I calculated the band gaps of 7 crystals of space group P2_1/c with rSCAN in VASP and list the results in the table below. All structures were relaxed with r2SCAN prior to the calculations reported here. Unlike the other columns, the mean atomic mass requires no calculation and is derived from the formula alone.

| crystal | band gap (eV) | mean atomic mass (u) |
|---|---|---|
| ZrO2 | 4.116 | 41 |
| Pd2SiGe | 0.000 | 78 |
| WO2 | 0.000 | 72 |
| RhP2 | 0.459 | 55 |
| WO3 | 1.962 | 58 |
| K2CO3 | 4.527 | 23 |
| SrSnS2 | 1.505 | 68 |

Among the crystals, 4 contain oxygen. Their mean band gap is 2.651 eV, compared with 0.655 eV for the others. In general, the mean atomic mass is lower where the band gap is larger, although the trend is not strict. An exception: WO3 has a larger band gap than RhP2 (1.962 eV against 0.459 eV), yet its mean atomic mass of 58 u is higher than the 55 u of RhP2.